Table of density, volume per atom and formation energy for crystals of space group P3m1

Listed here are 10 crystals of space group P3m1 together with their density, volume per atom and formation energy, each obtained from a PET-OMat-S+D3(BJ) calculation in UPET.

```
crystal     density (g/cm³)  volume per atom (Å³)  formation energy (eV/atom)
YScAlN3               4.996                 11.24                       -1.67
ZrHfSe2S2             5.904                 23.05                       -1.51
GaIn2N3               6.590                 14.34                       -0.17
YScGaN3               5.819                 11.68                       -1.34
Cd3HgSeS3             5.641                 26.23                       -0.52
Hg6Te2Se3S            7.765                 30.79                       -0.12
Hg2SeS                7.678                 27.70                       -0.17
GaInSeS               4.836                 25.37                       -0.56
Ga8TeSe7              5.104                 25.18                       -0.51
YScInN3               6.315                 12.74                       -1.29
```

Crystals with a higher formation energy mostly also have a larger volume per atom. For GaIn2N3 (formation energy -0.17 eV/atom, volume per atom 14.34 Å³) and GaInSeS (formation energy -0.56 eV/atom, volume per atom 25.37 Å³), the tendency fails: the higher formation energy belongs to GaIn2N3, yet its volume per atom is smaller. The formation energy ranges from -1.67 eV/atom for YScAlN3 to -0.12 eV/atom for Hg6Te2Se3S.